Distance to the site's neighbours and change in volume per atom for point defects in crystals that contain lead

This page gathers distance to the site's neighbours and change in volume per atom for 7 point defects in crystals that contain lead. None of these numbers are measured. They come from AM05 calculations run in VASP 6.6.1.

| crystal | crystal structure | defect | mean distance to neighbours (Å) | change in volume (%) |
|---|---|---|---|---|
| Li2GePbS4 | I-42m | Al-doped, cell of 32 atoms | 2.247 | 0.2 |
| Mg3Pb4Se4S3 | R3m | 25% Sn | 2.951 | -1.0 |
| SiGe2Pb | P-4m2 | 25% Ga | 2.478 | -4.4 |
| Ni3Pb2S2 | R-3m | Zn-doped, cell of 28 atoms | 2.247 | 1.9 |
| PbTe | rock salt | Nb-doped, cell of 32 atoms | 2.927 | -2.0 |
| PbSe | rock salt | As-doped, cell of 32 atoms | 2.987 | -0.8 |
| Sn4PbSe5 | I4/mmm | 20% Cl | 3.070 | 1.6 |

In this table there is no clear relation between change in volume per atom and distance to the site's neighbours.